# Density, bulk modulus and volume per atom for a set of crystals of space group P6_3/mmc

Below are 11 crystals of space group P6_3/mmc. Their density, bulk modulus and volume per atom were calculated using r2SCAN as implemented in the unnamed code. Unlike the other columns, the mean atomic mass comes straight from the formula rather than from the calculations.

| crystal | density (g/cm³) | bulk modulus (GPa) | mean atomic mass (u) | volume per atom (Å³) |
|---|---|---|---|---|
| Hg | 12.1 | 15 | 201 | 27.51 |
| AlN | 3.5 | 222 | 20 | 9.70 |
| Ag | 10.3 | 104 | 108 | 17.31 |
| MgO | 3.0 | 137 | 20 | 10.99 |
| Ir | 22.4 | 374 | 192 | 14.23 |
| Pd | 11.8 | 183 | 106 | 14.95 |
| Si | 2.3 | 97 | 28 | 20.16 |
| Yb | 8.1 | 19 | 173 | 35.36 |
| Cu | 9.2 | 162 | 64 | 11.45 |
| SrO | 4.2 | 75 | 52 | 20.31 |
| Rh | 12.4 | 281 | 103 | 13.76 |

On the whole, the bulk modulus is lower where the volume per atom is larger. Not every pair fits. Ir has a volume per atom of 14.23 Å³ and MgO one of 10.99 Å³, yet the bulk modulus of Ir (374 GPa) is higher than that of MgO (137 GPa). At the top end, Ir reaches a bulk modulus of 374 GPa, and at the bottom end Hg has 15 GPa.